Summary of volume per atom and minimum direct gap in crystals that contain tungsten

The table lists the volume per atom and minimum direct gap of 10 crystals that contain tungsten, calculated with optB88-vdW in CP2K.

| crystal | volume per atom (Å³) | minimum direct gap (eV) |
|---|---|---|
| WO3 (Cmcm) | 16.0 | 1.7 |
| WMoS4 (P-3m1) | 18.3 | 1.4 |
| W2TeSe3 (P3m1) | 22.8 | 1.0 |
| WTeS (R3m) | 22.3 | 1.4 |
| W2Se3S (C2/m) | 20.8 | 1.4 |
| WSeS (P-3m1) | 20.0 | 1.7 |
| WMoBr4O4 (Pm) | 25.2 | 0.8 |
| WMo3Te8 (Imm2) | 27.2 | 0.9 |
| W2TeSe3 (Cm) | 23.0 | 1.2 |
| WSe3 (P4/ncc) | 29.7 | 0.5 |

Of all entries, WSe3 has the largest volume per atom, at 29.7 Å³, and WO3 the smallest, at 16.0 Å³. On the whole, entries whose volume per atom is larger show a smaller minimum direct gap. Compare WSeS and WMoS4: WSeS has the larger volume per atom, 20.0 Å³ against 18.3 Å³, yet its minimum direct gap of 1.7 eV is larger than the 1.4 eV found for WMoS4.